Table of elastic constant C12, Young's modulus and transverse speed of sound for crystals that contain magnesium

This entry collects the elastic constant C12, Young's modulus and transverse speed of sound of 7 crystals that contain magnesium. The values are results of PBEsol+SOC calculations performed with the unnamed code.

```
crystal     structure  C12 (GPa)  Young's modulus (GPa)  transverse speed of sound (km/s)
CsMgBi         P4/nmm          6                  25.27                               1.4
KMgBi          P4/nmm          8                  31.52                               1.7
Mg3Bi2          P-3m1         36                  36.29                               1.5
LiMgBi   half-Heusler         27                  40.80                               1.6
Mg3Sb2          P-3m1         41                  47.89                               2.1
Mg3As2          P-3m1         48                  67.45                               2.7
MgCuBi   half-Heusler         45                  76.28                               2.0
```

The highest transverse speed of sound in the table belongs to Mg3As2 (2.7 km/s). The lowest is that of CsMgBi (1.4 km/s). In general, a higher elastic constant C12 is accompanied by a higher transverse speed of sound, though the relation is not strict. Compare Mg3Bi2 and KMgBi: the elastic constant C12 is higher for Mg3Bi2 (36 GPa against 8 GPa), whereas the transverse speed of sound of Mg3Bi2 is lower (1.5 km/s against 1.7 km/s). This does not follow the tendency. The transverse speed of sound decreases at every step of the series Mg3As2 2.7 km/s, Mg3Sb2 2.1 km/s, Mg3Bi2 1.5 km/s, in which a single element is replaced by the next one down its group.